This table holds calculated values for 9 films that contain cobalt. It gives their work function and density of states near the Fermi level. rev-vdW-DF2 in VASP was used. Before these calculations, the structures were relaxed with PBEsol.

```
crystal          crystal structure    film  work function (eV)  DOS within 0.2 eV of the Fermi level (states/eV per atom)
FeCoNi(11-20)                 P3m1   6.2 Å               4.623                                                        1.2
ZrCo2Si2(100)               I4/mmm   5.6 Å               4.698                                                        1.1
CoWP(010)                     Pnma   5.6 Å               5.122                                                        0.9
Al3CoNi2(10-10)              P-3m1  17.5 Å               4.622                                                        0.6
Al2CoCu(110)                P4/mmm   8.0 Å               4.877                                                        0.5
Co2NiSi6(11-20)              P-3m1   3.8 Å               4.901                                                        0.5
CoSi2(110)                fluorite   5.6 Å               5.046                                                        0.5
CoPtSi4(11-20)                R-3m   7.7 Å               5.217                                                        0.4
CoNiSi2(010)                Pmc2_1  17.2 Å               4.463                                                        0.4
```

No clear tendency connects the density of states near the Fermi level with the work function in these crystals.